Here 7 crystals that contain platinum are set out with their mean nearest-neighbour distance, Young's modulus and net spin moment per atom. None of these figures is measured: each was computed with LDA in the unnamed plane-wave code.

```
crystal	structure	mean nearest-neighbour distance (Å)	Young's modulus (GPa)	net moment per atom (μB)
VPt3	Cu3Au type	2.7172	342	0.309
CoNiPt4	P4/nmm	2.5722	278	0.597
Cr2Pd5Pt	I4/mmm	2.6850	264	0.611
CoNiPt4	P4/mmm	2.5711	287	0.612
Cr2Pd3Pt3	Fmmm	2.6945	293	0.623
FeNiPt2	P4/mmm	2.6070	295	1.118
Mn4Co3Pt	P4/mmm	2.4402	225	2.039
```

- Crystals with a larger mean nearest-neighbour distance tend, on the whole, to have a higher Young's modulus as well.
- Compare Cr2Pd5Pt with CoNiPt4 (P4/mmm): Cr2Pd5Pt has the larger mean nearest-neighbour distance, 2.6850 Å as against 2.5711 Å, and yet its Young's modulus (264 GPa) is lower than that of CoNiPt4 (P4/mmm) (287 GPa).
- Taking the 3 crystals that contain cobalt on their own, we find a mean Young's modulus of 263 GPa. For the remainder the mean is 298 GPa.
- The Young's modulus is highest for VPt3 (342 GPa) and lowest for Mn4Co3Pt (225 GPa).